With the unnamed code, the lattice parameter c and density were computed at the r2SCAN level for 8 crystals of space group Cmmm that contain phosphorus, which are collected in the following table.

```
crystal        c (Å)  density (g/cm³)
TaPO4         2.6601              8.1
InPO4         2.8714              5.8
NbPSe4        3.6586              5.2
Al2In2SbAs2P  3.8919              5.7
In4SbAs2P     4.0014              6.7
GaIn3P4       3.8117              5.6
BiPO4         2.8843              7.3
NbPO4         2.6519              5.5
```

The density and the lattice parameter c appear to be unrelated for the crystals listed here.